Table of change in volume per atom, maximum gap near the Fermi level, substitution energy and distance to the site's neighbours for gallium-doped crystals

The table below lists the change in volume per atom, maximum gap near the Fermi level, substitution energy and distance to the site's neighbours of 14 gallium-doped crystals, all calculated with PBEsol in the unnamed plane-wave code.

| crystal | crystal structure | defect | change in volume (%) | max. gap near the Fermi level (eV) | substitution energy (eV) | mean distance to neighbours (Å) |
|---|---|---|---|---|---|---|
| Zr2HfGeO8 | Pm | Ga-doped, cell of 24 atoms | -3.2 | 3.99 | 7.051 | 1.93 |
| Mg2SnSe3 | Immm | Ga-doped, cell of 30 atoms | -2.1 | 0.36 | 0.080 | 2.82 |
| Ba2In2O5 | Ima2 | Ga-doped, cell of 36 atoms | -1.9 | 1.05 | -0.386 | 2.12 |
| Mg2HfGeO6 | R3 | Ga-doped, cell of 40 atoms | -1.2 | 3.90 | 6.624 | 2.02 |
| TiSi2O6 | C2 | Ga-doped, cell of 36 atoms | -0.9 | 4.18 | 6.182 | 1.82 |
| BaGeB2O6 | R-3 | Ga-doped, cell of 70 atoms | 0.5 | 4.22 | 1.670 | 1.97 |
| ZrTi2Pb3O9 | P4mm | Ga-doped, cell of 30 atoms | 0.6 | 0.22 | 1.135 | 2.11 |
| Na7Al3O8 | P-1 | Ga-doped, cell of 36 atoms | 0.7 | 2.76 | 2.708 | 1.86 |
| SiC | wurtzite | Ga-doped, −0.75% biaxial strain in the (0001) plane, cell of 36 atoms | 0.7 | 1.94 | 2.592 | 1.99 |
| ZrHfGe2O8 | I-4 | Ga-doped, cell of 24 atoms | 0.8 | 3.99 | 1.626 | 1.86 |
| Si3GeO8 | C2 | Ga-doped, cell of 48 atoms | 1.2 | 4.49 | 5.908 | 1.81 |
| ZnCu2SiSe4 | I-4 | Ga-doped, cell of 32 atoms | 1.3 | 0.41 | 1.215 | 2.49 |
| MgZn5Te3S3 | Pm | Ga-doped, cell of 24 atoms | 1.6 | 0.68 | 1.156 | 2.58 |
| BN | wurtzite | Ga-doped, cell of 72 atoms | 2.3 | 4.92 | 4.615 | 1.79 |

At the top end of the distance to the site's neighbours values sits Ga-doped Mg2SnSe3 with 2.82 Å. At the bottom end is Ga-doped BN with 1.79 Å. As a rule, though not a strict one, the maximum gap near the Fermi level decreases as the distance to the site's neighbours increases. One exception is given by Ga-doped MgZn5Te3S3 and Ga-doped ZrTi2Pb3O9: the distance to the site's neighbours is larger for Ga-doped MgZn5Te3S3 (2.58 Å) than for Ga-doped ZrTi2Pb3O9 (2.11 Å), while the maximum gap near the Fermi level is larger for Ga-doped MgZn5Te3S3 (0.68 eV) than for Ga-doped ZrTi2Pb3O9 (0.22 eV). Of the crystals listed, 3 contain magnesium. Their distance to the site's neighbours averages 2.47 Å, against 1.98 Å for the remaining ones. Although their distance to the site's neighbours is nearly identical, 2.02 Å for Ga-doped Mg2HfGeO6 and 1.99 Å for Ga-doped SiC, the two differ clearly in maximum gap near the Fermi level, with 3.90 eV and 1.94 eV. All defects are neutral, and their energies refer to atoms exchanged with the pure elements.